**Overview of the minimum direct gaps of crystals that contain oxygen**

The following table contains calculated minimum direct gaps for 12 crystals that contain oxygen. The calculations were done with HSE06 in the unnamed plane-wave code. The structures used here are those obtained from an earlier relaxation with PBEsol. The mean atomic mass in the table is not a result of the calculations but follows directly from the chemical formula.

| crystal | structure | minimum direct gap (eV) | mean atomic mass (u) |
|---|---|---|---|
| MgZnCdO3 | P3m1 | 1.3 | 41.68 |
| TiVFeO5 | Amm2 | 1.9 | 29.33 |
| Cs2CuAuO2 | C2/m | 2.3 | 93.06 |
| Ba2ScTaO6 | P4/mmm | 2.6 | 59.66 |
| SrTiAl2O6 | I-42m | 3.1 | 28.54 |
| SnO2 | P3_121 | 3.4 | 50.24 |
| Ba2CaTi3O9 | Cmmm | 3.4 | 40.16 |
| ZrHf2TiO8 | Pmm2 | 3.9 | 52.01 |
| Cd2As2O7 | C2/m | 4.1 | 44.24 |
| Ge2SnO6 | C222 | 4.4 | 40.00 |
| LuTaO4 | P2_1 | 4.9 | 69.99 |
| SrHfAl2O6 | R32 | 5.4 | 41.61 |

For these crystals, knowing the minimum direct gap says little about the mean atomic mass. Of the crystals in the table, SrHfAl2O6 has the largest minimum direct gap (5.4 eV) and MgZnCdO3 the smallest (1.3 eV).